### On the effective hole mass, effective electron mass and minimum direct gap of crystals of three elements

Calculations with r2SCAN in GPAW provide the effective hole mass, effective electron mass and minimum direct gap of 12 crystals of three elements, which are set out in the table below. Structural relaxation had been performed earlier with rev-vdW-DF2, and the resulting crystal structures were used as they were. The mean atomic mass listed in the table is not a result of the calculations but follows directly from the chemical formula.

\begin{tabular}{lrrrrr}
\hline
crystal & structure & hole mass (mₑ) & electron mass (mₑ) & mean atomic mass (u) & minimum direct gap (eV) \\
\hline
SnPbCl4 & P2/m & 1.27 & 0.6 & 78.0 & 2.852 \\
LiBiO2 & P4mm & 0.85 & 0.5 & 62.0 & 1.944 \\
LiAsO2 & P4mm & 1.26 & 0.5 & 28.5 & 1.819 \\
GeSnO2 & Cmc2\_1 & 0.95 & 0.4 & 55.8 & 2.460 \\
Sc2Ge2S5 & P-3m1 & 0.38 & 0.4 & 43.9 & 1.100 \\
MgGe3O4 & Amm2 & 1.36 & 0.4 & 38.3 & 2.204 \\
PtSn3Se8 & C2/m & 0.32 & 0.4 & 98.6 & 1.096 \\
SnPbI4 & P2/m & 0.81 & 0.3 & 138.9 & 2.250 \\
Ge4SeS3 & Pm & 0.47 & 0.3 & 58.2 & 1.350 \\
Pb4TeSe3 & P4mm & 0.17 & 0.2 & 149.2 & 0.463 \\
Ge4TeSe3 & P4mm & 0.09 & 0.2 & 81.9 & 0.596 \\
GeBi4Te7 & P-3m1 & 0.08 & 0.1 & 150.1 & 0.617 \\
\hline
\end{tabular}

Of all the crystals listed, SnPbCl4 shows the largest minimum direct gap (2.852 eV), while the smallest minimum direct gap belongs to Pb4TeSe3 (0.463 eV). As a rough tendency, rather than a strict rule, the effective hole mass is larger for those crystals whose minimum direct gap is larger. An exception can be seen in SnPbI4 compared with LiAsO2, since SnPbI4 has a larger minimum direct gap (2.250 eV as opposed to 1.819 eV) but a smaller effective hole mass (0.81 mₑ as opposed to 1.26 mₑ). For the 3 crystals that contain tellurium, the minimum direct gap averages 0.559 eV, whereas for the remaining crystals it averages 1.897 eV.